# Crystals that contain silicon: minimum optical phonon frequency, static permittivity and volume per atom

What follows are the calculated minimum optical phonon frequency, static permittivity and volume per atom of 8 crystals that contain silicon. The method was r2SCAN+D4, and the program was the unnamed code. The mean atomic mass needs no simulation. Each formula determines it.

```
crystal  structure  min. optical phonon at Γ (cm⁻¹)  static relative permittivity  volume per atom (Å³)  mean atomic mass (u)
SiS2          Ibam                               77                           5.0                  24.6                    31
Ca2SiO4     I4/mmm                              204                          14.5                  10.5                    25
MgSiO3        Cmcm                              212                          13.7                   8.1                    20
Si3N4        Fd-3m                              321                          11.9                   8.2                    20
Si3N4       P6_3/m                              184                           7.7                  10.3                    20
SiO2      P4_2/mnm                              230                          10.4                   7.7                    20
SiO2        C222_1                               55                           3.9                  14.4                    20
SiC2N4       Pn-3m                              -78                           4.5                  20.9                    15
```

Of all the crystals here, Ca2SiO4 has the highest static permittivity, at 14.5. SiO2 (C222_1) has the lowest, at 3.9. Crystals with a higher minimum optical phonon frequency tend to have a higher static permittivity as well. Compare Si3N4 (Fd-3m) with Ca2SiO4. The minimum optical phonon frequency is 321 cm⁻¹ for Si3N4 (Fd-3m) and 204 cm⁻¹ for Ca2SiO4. The static permittivity is 11.9 for Si3N4 (Fd-3m) and 14.5 for Ca2SiO4. So Si3N4 (Fd-3m) has the higher minimum optical phonon frequency but the lower static permittivity. A negative entry in this table should not be read literally. It marks an imaginary phonon frequency. Such a frequency tells us that the crystal is not stable in this form.